Computed formation energy and effective electron mass of crystals of space group Pmn2_1

Each row of the table is one of 6 crystals of space group Pmn2_1. The columns hold formation energy and effective electron mass, and these were computed in SIESTA with LDA.

| crystal | formation energy (eV/atom) | electron mass (mₑ) |
|---|---|---|
| MgHg2S3 | -0.76 | 0.1 |
| MgCd2S3 | -0.99 | 0.2 |
| MgZn2S3 | -1.09 | 0.2 |
| MgPb2S3 | -0.96 | 0.2 |
| Li2CdSiO4 | -2.49 | 0.4 |
| TaNbO5 | -3.15 | 0.5 |

- MgHg2S3 has the highest formation energy in the table, -0.76 eV/atom. At the other end, TaNbO5 has the lowest formation energy, -3.15 eV/atom.
- Most crystals with a larger effective electron mass have a lower formation energy. This is a tendency, not a strict rule.
- The formation energy rises steadily along MgZn2S3 -1.09 eV/atom, MgCd2S3 -0.99 eV/atom, MgHg2S3 -0.76 eV/atom. Each step replaces one element by the next one down its group.